Crystals that contain gallium: formation energy, estimated Vickers hardness, elastic constant C11 and elastic constant C12

Calculations with PET-OMAD-S in UPET gave the formation energy, estimated Vickers hardness, elastic constant C11 and elastic constant C12 of the 8 crystals that contain gallium listed here.

| crystal | structure | formation energy (eV/atom) | estimated Vickers hardness (GPa) | C11 (GPa) | C12 (GPa) |
|---|---|---|---|---|---|
| Ga2In2AsN3 | R3m | -0.11 | 6.0 | 164.94 | 92.69 |
| GaBAs2 | P3m1 | 0.04 | 8.0 | 156.19 | 53.05 |
| Ga3InB2P6 | P3m1 | -0.10 | 7.4 | 148.47 | 59.28 |
| Ga2BSbAs2 | P3m1 | -0.05 | 6.6 | 138.18 | 42.42 |
| Al2Ga4As3P3 | P3m1 | -0.38 | 5.9 | 129.20 | 51.59 |
| GaInP2 | P3m1 | -0.27 | 5.2 | 114.90 | 49.76 |
| Ga3In2SbAs4 | R3m | -0.21 | 4.2 | 95.62 | 34.79 |
| Ga5InAs5N | P3m1 | -0.13 | 3.2 | 89.93 | 69.25 |

The table showed a tendency for crystals of higher formation energy to have a higher estimated Vickers hardness. Not every crystal followed this tendency. Ga5InAs5N, with a formation energy of -0.13 eV/atom, had a higher formation energy than Al2Ga4As3P3 (-0.38 eV/atom), yet its estimated Vickers hardness of 3.2 GPa was lower than the 5.9 GPa of Al2Ga4As3P3. Some of these crystals exist only on paper, and calculations of this kind did not show whether all of them can be made.